The table below gives the formation energy and minimum optical phonon frequency of 7 crystals that contain gallium, as calculated with PBEsol in the unnamed plane-wave code.

```
crystal,structure,formation energy (eV/atom),min. optical phonon at Γ (cm⁻¹)
GaIn3Sb3P,Pmm2,-0.088,35
GaInSbN,R3m,0.114,57
Al2GaInBAs5,R3m,-0.116,37
GaAlP2,Pmn2_1,-0.486,81
Al2GaInP4,P3m1,-0.416,53
Ba2GaOsO6,Fm-3m,-2.081,128
Ga3AsPN,P3m1,-0.172,58
```

Crystals with a higher formation energy tend, on the whole, to have a lower minimum optical phonon frequency. An exception is found in GaInSbN and Al2GaInBAs5. The formation energy of GaInSbN is higher (0.114 eV/atom against -0.116 eV/atom), but its minimum optical phonon frequency, at 57 cm⁻¹, is higher than that of Al2GaInBAs5, at 37 cm⁻¹. Taking separately the 4 crystals that contain indium, one obtains a mean formation energy of -0.127 eV/atom. The remaining crystals give -0.913 eV/atom.